The formation energy, density and mean nearest-neighbour distance shown here were obtained from LDA calculations in SIESTA for 17 crystals of space group P3m1. The column with the mean atomic mass was added from the formulas and was not an output of the calculations.

```
crystal,formation energy (eV/atom),density (g/cm³),mean atomic mass (u),mean nearest-neighbour distance (Å)
ZrNbTeS3,-1.2965,5.48,68,2.555
TaBrN,-0.9408,9.27,92,2.242
Mg2AsBr,-0.8919,3.32,51,2.590
BeHgS2,-0.6845,6.25,68,2.166
ReWSe2S2,-0.6119,9.18,99,2.433
In2AuPd2,-0.3790,11.52,128,2.648
SiSbCl,-0.1215,4.27,62,2.673
Si8GeC7,-0.1178,3.41,24,1.912
In2AsN,-0.0448,6.29,80,2.284
Zr3Ta3Ge2C4,0.0068,8.29,84,2.147
Ge7Sn,0.0382,5.42,78,2.477
Re2Te2SeS,0.0411,9.98,123,2.541
GaSbP2,0.0817,4.27,63,2.422
GePbP2,0.1851,5.35,85,2.416
NbGe2Sb,0.2848,6.33,90,2.660
TaGeSnC,0.3808,8.62,96,2.269
SiGe2Sn3C2,0.5444,5.92,69,2.199
```

No clear relation between formation energy and mean atomic mass could be seen in this table. The formation energy ranged from -1.2965 eV/atom for ZrNbTeS3 to 0.5444 eV/atom for SiGe2Sn3C2. Whether each of these crystals can be made was not shown by these calculations, and a few of them exist only on paper.